### Crystals of space group Pmmm that contain germanium: band gap, formation energy and lattice parameter a

For 11 crystals of space group Pmmm that contain germanium, band gap, formation energy and lattice parameter a were calculated with PBE using Quantum ESPRESSO. The results are listed below.

```
crystal      band gap (eV)  formation energy (eV/atom)   a (Å)
Si2GeSnO8             1.90                       -1.93  2.8786
Cr3GeO8               0.00                       -1.81  2.9128
Hf2TiGeO8             1.71                       -2.86  3.1011
ZrHfTiGeO8            1.51                       -2.83  3.1046
Zr2TiGeO8             1.50                       -2.79  3.1089
V2SiGe                0.00                       -0.19  3.3117
Ti3NbSi2Ge2           0.00                       -0.44  3.6406
Ti2SiGe               0.00                       -0.48  3.6621
Hf2SiGe               0.00                       -0.45  3.7922
HfTiSiGe              0.00                       -0.43  3.8133
ZrTiSiGe              0.00                       -0.49  3.8317
```

The largest lattice parameter a in the table belongs to ZrTiSiGe at 3.8317 Å, the smallest to Si2GeSnO8 at 2.8786 Å. Band gap and lattice parameter a tend to move in opposite directions: where band gap is larger, lattice parameter a is usually smaller. Zr2TiGeO8 and Cr3GeO8 run against this tendency. Zr2TiGeO8 has the larger band gap, 1.50 eV against 0.00 eV, yet its lattice parameter a is larger: 3.1089 Å against 2.9128 Å. The 5 entries that contain oxygen have an average lattice parameter a of 3.0212 Å, compared with 3.6753 Å for all other entries.